# Density, lattice parameter c and volume per atom in a set of crystals of space group C222 that contain sulfur

For 8 crystals of space group C222 that contain sulfur, the density, lattice parameter c and volume per atom were calculated with PBE, using GPAW, and the results are collected in the following table. It should be kept in mind that such calculations do not establish whether every one of these crystals can be made. Some are known only on paper.

| crystal | density (g/cm³) | c (Å) | volume per atom (Å³) |
|---|---|---|---|
| HfTi2SnS8 | 3.786 | 7.012 | 23.7 |
| Zr2HfTiS8 | 3.958 | 7.094 | 23.3 |
| ZrHfSn2S8 | 4.024 | 7.070 | 26.3 |
| MgZn4CdSe2S4 | 4.183 | 5.644 | 22.6 |
| Ga3InGe2S8 | 4.322 | 7.468 | 19.9 |
| Zr2HfNbS8 | 4.325 | 7.122 | 22.7 |
| Ga3Ge2BiS8 | 4.700 | 7.553 | 20.7 |
| Ge2BiSb3S8 | 4.841 | 7.819 | 23.9 |

Ge2BiSb3S8 shows the largest lattice parameter c in the table (7.819 Å), while the smallest belongs to MgZn4CdSe2S4 (5.644 Å). In general, a larger lattice parameter c goes together with a higher density.

Zr2HfTiS8 and MgZn4CdSe2S4 form an exception: with lattice parameter c values of 7.094 Å and 5.644 Å, the density of Zr2HfTiS8 (3.958 g/cm³) is lower than that of MgZn4CdSe2S4 (4.183 g/cm³). Of the crystals in the table, 3 contain germanium. Their mean lattice parameter c is 7.613 Å, and that of the others 6.788 Å.